# Films with (110) faces: band gap and electron affinity

We report the band gap and electron affinity of 9 films with (110) faces, calculated at the PBE0@PBE level with GPAW. Before the present calculations, each structure was relaxed with PBEsol.

| crystal | crystal structure | film | band gap (eV) | electron affinity (eV) |
|---|---|---|---|---|
| K2SiF6(110) | Fm-3m | 8.6 Å | 9.66 | 0.90 |
| BaS(110) | rock salt | 6.8 Å | 2.90 | 1.61 |
| SiGe(110) | zinc blende | 3.9 Å, H-capped | 3.54 | 2.18 |
| Pb3SeS2(110) | I4/mmm | 9.0 Å | 1.98 | 3.04 |
| SiGeO4(110) | C222_1 | 5.0 Å | 7.04 | 3.17 |
| In2Se3(110) | Imm2 | 3.9 Å | 3.28 | 3.39 |
| CdTe(110) | zinc blende | 16.1 Å | 2.57 | 3.47 |
| AgI(110) | rock salt | 12.7 Å | 2.59 | 3.73 |
| GaP(110) | zinc blende | 5.8 Å | 1.65 | 4.51 |

The data show a tendency for band gap to be smaller where electron affinity is larger. This does not hold for SiGeO4(110) and BaS(110): SiGeO4(110) has the larger electron affinity (3.17 eV against 1.61 eV), but its band gap is larger (7.04 eV against 2.90 eV).

With 4.51 eV, the electron affinity of GaP(110) is the largest in the set. At the other end, K2SiF6(110) has 0.90 eV. A mean electron affinity of 2.08 eV is found for the 3 crystals that contain silicon. The remaining crystals average 3.29 eV.